Calculated density of states near the Fermi level and formation energy for crystals of space group I4mm

The density of states near the Fermi level and formation energy of 8 crystals of space group I4mm are given in the table. All of them were obtained from calculations with PBEsol in VASP.

```
crystal,DOS within 0.2 eV of the Fermi level (states/eV per atom),formation energy (eV/atom)
Hg4PbSe2S3,0.36,-0.1283
ZrHfIn6,0.28,-0.2209
CoPdPt2Si2Ge2,0.21,-0.4567
TiTaWC3,0.31,-0.5447
CaIrSi3,0.37,-0.6847
CdCu2SnO4,0.39,-0.7820
SrZnRuO4,0.46,-1.4736
BaSrIrO4,0.54,-2.0012
```

BaSrIrO4 has the highest density of states near the Fermi level in the table, at 0.54 states/eV per atom. The lowest density of states near the Fermi level belongs to CoPdPt2Si2Ge2, at 0.21 states/eV per atom. On the whole, the formation energy goes down as the density of states near the Fermi level goes up: where the density of states near the Fermi level is higher, the formation energy is mostly lower.

The tendency does not hold for Hg4PbSe2S3 and CoPdPt2Si2Ge2. Although Hg4PbSe2S3 has a higher density of states near the Fermi level (0.36 states/eV per atom against 0.21 states/eV per atom), its formation energy (−0.1283 eV/atom) is higher than that of CoPdPt2Si2Ge2 (−0.4567 eV/atom). The 3 crystals that contain oxygen have a mean density of states near the Fermi level of 0.46 states/eV per atom, the others one of 0.31 states/eV per atom.